Data on zinc vacancies: maximum shift of a host atom and maximum gap near the Fermi level

This table gives maximum shift of a host atom and maximum gap near the Fermi level for 7 zinc vacancies. They were computed in VASP at the PBE level.

| crystal | crystal structure | defect | max. shift of a host atom (Å) | max. gap near the Fermi level (eV) |
|---|---|---|---|---|
| ZnCd3Te4 | P3m1 | Zn vacancy, cell of 31 atoms | 0.310 | 0.74 |
| ZnO | P4_2/mnm | Zn vacancy, cell of 31 atoms | 0.302 | 0.99 |
| MgZn4O5 | Cm | Zn vacancy (site 3 of 4), cell of 29 atoms | 0.252 | 1.30 |
| MgZnO2 | R3m | Zn vacancy (site 1 of 2), cell of 31 atoms | 0.226 | 1.57 |
| Mg5Zn2O7 | C2/m | Zn vacancy, cell of 27 atoms | 0.157 | 3.20 |
| Mg2ZnO3 | P-3m1 | Zn vacancy, cell of 23 atoms | 0.094 | 3.24 |
| ZnS | R3m | Zn vacancy (site 5 of 5), cell of 29 atoms | 0.074 | 1.94 |

Of all entries, the Zn vacancy in Mg2ZnO3 has the largest maximum gap near the Fermi level (3.24 eV) and the Zn vacancy in ZnCd3Te4 the smallest (0.74 eV). The maximum gap near the Fermi level and the maximum shift of a host atom tend to move in opposite directions: a larger maximum gap near the Fermi level usually goes with a smaller maximum shift of a host atom.

Compare the Zn vacancy in Mg5Zn2O7 and the Zn vacancy in ZnS: the maximum gap near the Fermi level is 3.20 eV for the Zn vacancy in Mg5Zn2O7 and 1.94 eV for the Zn vacancy in ZnS, while the maximum shift of a host atom is 0.157 Å and 0.074 Å. So the crystal with the larger maximum gap near the Fermi level here has the larger maximum shift of a host atom. The mean maximum gap near the Fermi level is 2.33 eV for the 4 crystals that contain magnesium and 1.22 eV for the others.